Calculated maximum gap near the Fermi level and maximum atomic spin moment for point defects in crystals that contain sulfur

This brief collects calculated values of maximum gap near the Fermi level and maximum atomic spin moment for 8 point defects in crystals that contain sulfur. All calculations were done with PBEsol in VASP.

```json
[
  {"crystal": "MnS", "crystal structure": "R-3m", "defect": "Ga-doped, cell of 28 atoms", "max. gap near the Fermi level (eV)": 0.3, "max. spin moment of an atom (μB)": 4.04},
  {"crystal": "MnSO4", "crystal structure": "Cmcm", "defect": "4.17% N", "max. gap near the Fermi level (eV)": 0.7, "max. spin moment of an atom (μB)": 4.50},
  {"crystal": "KLuS2", "crystal structure": "C2/m", "defect": "Bi-doped, −1.5% biaxial strain in the (10-10) plane, cell of 36 atoms", "max. gap near the Fermi level (eV)": 0.9, "max. spin moment of an atom (μB)": 0.32},
  {"crystal": "SrB4S7", "crystal structure": "Pmn2_1", "defect": "7.14% As", "max. gap near the Fermi level (eV)": 1.2, "max. spin moment of an atom (μB)": 0.34},
  {"crystal": "BaCSNCl", "crystal structure": "P2_1/m", "defect": "N-on-C antisite, cell of 30 atoms", "max. gap near the Fermi level (eV)": 1.2, "max. spin moment of an atom (μB)": 0.28},
  {"crystal": "LiAlS2", "crystal structure": "P3m1", "defect": "Al vacancy, cell of 35 atoms", "max. gap near the Fermi level (eV)": 1.4, "max. spin moment of an atom (μB)": 0.30},
  {"crystal": "Al2SeS", "crystal structure": "–", "defect": "Al vacancy (next to 1 Al and 3 S), sheet, cell of 35 atoms", "max. gap near the Fermi level (eV)": 1.6, "max. spin moment of an atom (μB)": 0.07},
  {"crystal": "CsHSO4", "crystal structure": "P2_1/c", "defect": "F-doped, cell of 28 atoms", "max. gap near the Fermi level (eV)": 3.3, "max. spin moment of an atom (μB)": 0.22}
]
```

- The maximum gap near the Fermi level ranges from 0.3 eV for Ga-doped MnS to 3.3 eV for F-doped CsHSO4.
- Crystals with a larger maximum gap near the Fermi level tend to have a smaller maximum atomic spin moment.
- For MnSO4 with 4.17% N and Ga-doped MnS, the relation is reversed. The maximum gap near the Fermi level of MnSO4 with 4.17% N is larger (0.7 eV against 0.3 eV), but its maximum atomic spin moment is larger (4.50 μB against 4.04 μB).